**Calculated density and volume per atom of crystals with the cubic perovskite structure**

Listed below are 11 crystals with the cubic perovskite structure with their density and volume per atom. All values were computed with PET-MAD-S 1.6 using UPET.

| crystal | density (g/cm³) | volume per atom (Å³) |
|---|---|---|
| MoPbO3 | 9.188 | 12.7 |
| SrTaO3 | 8.058 | 13.0 |
| SrHfO3 | 7.482 | 13.9 |
| LaAlO3 | 6.594 | 10.8 |
| CaHfO3 | 6.533 | 13.6 |
| MgHfO3 | 6.260 | 13.3 |
| KTaSe3 | 5.786 | 26.2 |
| CaMoO3 | 5.045 | 12.1 |
| KHgBr3 | 4.671 | 34.1 |
| CsScBr3 | 4.325 | 32.1 |
| CaLiBr3 | 2.662 | 35.8 |

A higher density generally goes with a smaller volume per atom. The trend does not hold for SrHfO3 against CaMoO3. Although SrHfO3 has a higher density, 7.482 g/cm³ compared with 5.045 g/cm³, its volume per atom of 13.9 Å³ is larger than the 12.1 Å³ of CaMoO3. The higher density of SrHfO3 follows from its heavier atoms, 62.82 u on average against 36.80 u for CaMoO3. This outweighs its larger volume per atom, since density is mean atomic mass divided by volume per atom. The 3 crystals that contain bromine have a mean volume per atom of 34.0 Å³, against 14.4 Å³ for the others.